**Computed mean nearest-neighbour distance and formation energy for crystals of space group P4/nmm**

In this section I turn to 16 crystals of space group P4/nmm. Their mean nearest-neighbour distance and formation energy, as listed below, come from calculations with PET-OMAD-S that I carried out in UPET.

| crystal | mean nearest-neighbour distance (Å) | formation energy (eV/atom) |
|---|---|---|
| ZrTaC2 | 2.23 | -0.841 |
| V2Pd | 2.56 | -0.190 |
| TiCu | 2.56 | -0.159 |
| ZrCuSiAs | 2.57 | -0.688 |
| LiAlSi | 2.58 | -0.157 |
| YCuAsP | 2.58 | -0.962 |
| TaSiAs | 2.60 | -0.589 |
| TaPd | 2.68 | -0.374 |
| ZrAgSi2 | 2.69 | -0.465 |
| TaNbAl6 | 2.71 | -0.365 |
| LaCu2Sn2 | 2.73 | -0.475 |
| ZrTaSi | 2.73 | -0.756 |
| LiAl2Cd2 | 2.76 | 0.069 |
| KCuTe | 2.92 | -0.496 |
| NaAgTe | 2.98 | -0.510 |
| LiZr | 3.00 | 0.097 |

The largest mean nearest-neighbour distance in the table belongs to LiZr and the smallest to ZrTaC2. Between formation energy and mean nearest-neighbour distance the table shows no evident connection.